**Crystals that contain barium: static permittivity and formation energy**

The table lists the static permittivity and formation energy of 9 crystals that contain barium, calculated with PBEsol in VASP.

| crystal | static relative permittivity | formation energy (eV/atom) |
|---|---|---|
| BaS2 (C2/c) | 10 | -1.4984 |
| Ba2HfPbO6 (I4/m) | 29 | -2.6732 |
| Ba2SrWO6 (R-3) | 31 | -2.8517 |
| BaSi6N8 (Imm2) | 12 | -1.2871 |
| BaCd3F8 (Pm-3m) | 9 | -2.5557 |
| BaSr2S3 (P-3m1) | 13 | -2.1484 |
| Ba2VGaO6 (Fm-3m) | 99 | -2.5770 |
| BaSr2O3 (P-3m1) | 29 | -2.7514 |
| Ba2Ag2O3 (C2/m) | 11 | -1.5735 |

A higher formation energy generally went together with a lower static permittivity. Against this tendency, the static permittivity of BaSi6N8 (12) was higher than that of BaCd3F8 (9), even though its formation energy was higher (-1.2871 eV/atom against -2.5557 eV/atom). The mean formation energy was -2.4854 eV/atom for the 5 crystals that contain oxygen, and -1.8724 eV/atom for the rest. The calculated formation energy was highest for BaSi6N8 (-1.2871 eV/atom) and lowest for Ba2SrWO6 (-2.8517 eV/atom).